Films that contain silicon: calculated density of states near the Fermi level and work function

This table collects the calculated density of states near the Fermi level and work function of 9 films that contain silicon. The unnamed code serves for all calculations, which use r2SCAN+SOC. All calculations use structures that we first relax with r2SCAN.

| crystal | crystal structure | film | DOS within 0.2 eV of the Fermi level (states/eV per atom) | work function (eV) |
|---|---|---|---|---|
| WSiGe(100) | I4mm | 9.8 Å | 0.53 | 4.912 |
| Th3Si2(101) | P4/mbm | 5.4 Å | 1.09 | 3.139 |
| PdPtSiGe(010) | Pmc2_1 | 18.3 Å | 0.33 | 4.232 |
| ThOs2Si2(100) | I4/mmm | 8.4 Å | 0.62 | 4.338 |
| W2MoSi4Ge2(100) | Fmm2 | 4.6 Å | 0.53 | 4.709 |
| ThRh2Si2(100) | I4/mmm | 6.1 Å | 0.73 | 4.138 |
| LaPt2Si2(110) | P4/nmm | 8.5 Å | 0.30 | 4.000 |
| SiSn2Pb(010) | P2_1/m | 8.9 Å | 0.31 | 4.546 |
| W2MoSi6(100) | C2/m | 11.7 Å | 0.30 | 4.542 |

The work function ranges from 3.139 eV for Th3Si2(101) to 4.912 eV for WSiGe(100). Across the table, the density of states near the Fermi level gives no clear indication of the work function. The 3 crystals that contain tungsten have a mean work function of 4.721 eV, and the remaining ones a mean work function of 4.066 eV.